How crystals of space group P422 that contain oxygen differ in lattice parameter c and mean nearest-neighbour distance

Here are 9 crystals of space group P422 that contain oxygen, with their lattice parameter c and mean nearest-neighbour distance as calculated with PET-OMat-S using UPET 0.3.1. No calculation was needed for the mean atomic mass, which the formula determines.

| crystal | c (Å) | mean nearest-neighbour distance (Å) | mean atomic mass (u) |
|---|---|---|---|
| ZrHfSn2O8 | 5.0759 | 2.0522 | 52.9 |
| HfTi2RuO8 | 4.8982 | 1.9593 | 41.9 |
| HfTi2MoO8 | 4.8926 | 1.9396 | 41.5 |
| HfTi2NbO8 | 4.8900 | 1.9383 | 41.3 |
| HfTi2GeO8 | 4.8649 | 1.9324 | 39.6 |
| ZrHfTi2O8 | 4.8963 | 1.9314 | 41.1 |
| ZrHfV2O8 | 4.8850 | 1.9236 | 41.6 |
| ZrHfGe2O8 | 4.7320 | 1.8744 | 45.2 |
| ZrHfSi2O8 | 4.5290 | 1.7665 | 37.8 |

ZrHfSn2O8 tops the list for lattice parameter c with 5.0759 Å, while ZrHfSi2O8 comes last with 4.5290 Å. As a rule, lattice parameter c and mean nearest-neighbour distance rise together in this table.

ZrHfTi2O8 and HfTi2NbO8 go against this tendency. ZrHfTi2O8 has the larger lattice parameter c (4.8963 Å against 4.8900 Å), yet its mean nearest-neighbour distance is smaller than that of HfTi2NbO8: 1.9314 Å compared with 1.9383 Å. Along ZrHfSi2O8 4.5290 Å, ZrHfGe2O8 4.7320 Å, ZrHfSn2O8 5.0759 Å, with a single element moving down its group, the lattice parameter c goes up without a break.